## Calculated formation energy, net spin moment per atom outside the frozen 4f shells and volume per atom of crystals of space group R-3m

For 11 crystals of space group R-3m, we calculated the formation energy, net spin moment per atom outside the frozen 4f shells and volume per atom with PBE, using VASP 6.6.1, and the results are collected in the table below. The column for mean atomic mass is derived from each formula and does not depend on the calculations.

| crystal | formation energy (eV/atom) | net moment per atom, without frozen 4f (μB) | mean atomic mass (u) | volume per atom (Å³) |
|---|---|---|---|---|
| Sm2Mn6Fe11C3 | -0.03 | 1.38 | 58.2 | 12.29 |
| Sm2Ga2Fe15C3 | -0.11 | 1.36 | 59.7 | 12.56 |
| Tm2Cr5Ni12 | -0.13 | 0.00 | 68.5 | 12.61 |
| Sm2Cr17C3 | 0.04 | 0.00 | 55.5 | 12.71 |
| SmGa2Ni9 | -0.21 | 0.13 | 68.2 | 13.06 |
| Er3Al2Co13 | -0.20 | 0.88 | 73.4 | 13.66 |
| Nd2Fe15Co2 | 0.05 | 2.03 | 65.5 | 13.85 |
| Sm2In2Fe15 | 0.07 | 1.74 | 72.0 | 14.53 |
| Dy4Ni9Si3Ge2 | -0.63 | 0.00 | 78.2 | 14.79 |
| Ho2Zn9Co6Ge2 | -0.19 | 0.40 | 74.6 | 14.82 |
| Dy3Mg2CrS8 | -1.88 | 0.00 | 60.3 | 23.36 |

Of the entries, 4 crystals contain iron, and their mean net spin moment per atom outside the frozen 4f shells is 1.63 μB, whereas the remaining crystals average 0.20 μB. The formation energy and the net spin moment per atom outside the frozen 4f shells largely move together, so a higher formation energy mostly comes with a larger net spin moment per atom outside the frozen 4f shells. An exception is Sm2Cr17C3: its formation energy is higher than that of Er3Al2Co13 (0.04 eV/atom against -0.20 eV/atom), yet its net spin moment per atom outside the frozen 4f shells is smaller (0.00 μB against 0.88 μB).